Indium-doped crystals: calculated change in volume per atom and substitution energy

For 12 indium-doped crystals, the change in volume per atom and substitution energy given in the table were obtained from r2SCAN calculations performed with the unnamed plane-wave code.

| crystal | crystal structure | defect | change in volume (%) | substitution energy (eV) |
|---|---|---|---|---|
| ZnS | P6_3mc | In-doped, cell of 32 atoms | 2.876 | 2.1 |
| Si2Ge | Cm | In-doped, cell of 24 atoms | 2.492 | 1.1 |
| Mg2GeO4 | spinel | In-doped, cell of 56 atoms | 2.208 | 3.3 |
| Si3Ge4 | Imm2 | In-doped, cell of 28 atoms | 2.115 | 0.8 |
| TaSiC2 | P3m1 | In-doped, cell of 48 atoms | 1.861 | 2.6 |
| MgZn2S3 | R3m | In-doped, cell of 48 atoms | 1.858 | 1.9 |
| TiNbAl6 | C2/m | In-doped, cell of 24 atoms | 1.705 | 0.8 |
| Ti2SiGe | Pmmm | In-doped, cell of 32 atoms | 1.679 | 1.0 |
| Mg2ZnCdO4 | Cm | In-doped, cell of 32 atoms | 1.154 | 0.5 |
| Mg6AlSn | P-6m2 | In-doped, cell of 24 atoms | 0.586 | 0.0 |
| Pd5SnP | P4/mmm | In-doped, cell of 28 atoms | -0.194 | -0.4 |
| ZnHg2Te3 | C2 | In-doped, cell of 24 atoms | -0.509 | 0.2 |

In general, a higher substitution energy goes along with a larger change in volume per atom in this set. Not all pairs follow the trend. For In-doped TaSiC2, the substitution energy is higher than for In-doped Si2Ge (2.6 eV against 1.1 eV), while the change in volume per atom of In-doped TaSiC2 (1.861 %) is smaller than that of In-doped Si2Ge (2.492 %). The substitution energy is highest for In-doped Mg2GeO4 (3.3 eV) and lowest for In-doped Pd5SnP (-0.4 eV).